The table below lists the volume per atom and band gap of 9 crystals that contain bromine. I calculated all values with PBE+D3(BJ) in GPAW 26.7.0.

```
crystal,structure,volume per atom (Å³),band gap (eV)
YTaBr7Cl,P1,32.0,1.464
ZrAsBr,P3m1,25.3,1.331
TiBr2Cl2,Cmmm,35.0,0.281
Zn2AsBr,P3m1,25.4,0.000
AuBr,rock salt,23.2,0.000
NbSbBr,P3m1,23.0,0.000
VInP2Br2,P-6m2,22.8,0.000
NbPBr,P-6m2,19.3,0.000
MoPBr,P-6m2,17.8,0.000
```

Crystals with a larger volume per atom mostly have a larger band gap as well. Compare TiBr2Cl2 with YTaBr7Cl: with volume per atom values of 35.0 Å³ and 32.0 Å³, the volume per atom of TiBr2Cl2 is larger. Its band gap, however, is smaller, at 0.281 eV against 1.464 eV. The largest volume per atom in the table belongs to TiBr2Cl2 (35.0 Å³), the smallest to MoPBr (17.8 Å³). With volume per atom values of 25.3 Å³ and 25.4 Å³, ZrAsBr and Zn2AsBr are hard to tell apart by volume per atom. Their band gap separates them clearly, 1.331 eV against 0.000 eV. Among the 3 crystals that contain phosphorus, the volume per atom averages 20.0 Å³. The remaining crystals average 27.3 Å³.